The table lists the formation energy and band gap of 11 crystals that contain potassium, calculated with PBE in GPAW. Mean atomic masses are given for reference and follow from the formulae. As a rule, band gaps from PBE come out smaller than measured.

| crystal | formation energy (eV/atom) | mean atomic mass (u) | band gap (eV) |
|---|---|---|---|
| KNaGe7 (P3m1) | 0.04 | 63 | 0.00 |
| K2Cd2SbP (P3m1) | -0.30 | 76 | 0.00 |
| K2FeCoSe4 (C2) | -0.67 | 64 | 0.00 |
| K2GaAuI6 (P4/mmm) | -0.83 | 111 | 0.00 |
| KNa2Se3 (Amm2) | -0.84 | 54 | 0.26 |
| K8SeS3 (Pm-3m) | -1.08 | 41 | 2.25 |
| KZrAuS3 (Cmcm) | -1.12 | 71 | 0.67 |
| KHfPBr2 (P-6m2) | -1.22 | 82 | 0.52 |
| K2FeCuF6 (P4/mmm) | -2.24 | 31 | 0.00 |
| RbKMn2F6 (Fm-3m) | -2.52 | 35 | 2.54 |
| KNaLa2Ti4O12 (Imm2) | -3.02 | 36 | 2.13 |

Where the formation energy is higher, the band gap is mostly smaller. KNa2Se3 and K2FeCuF6 run against this: KNa2Se3 has the higher formation energy (-0.84 eV/atom against -2.24 eV/atom), yet its band gap is larger, 0.26 eV against 0.00 eV.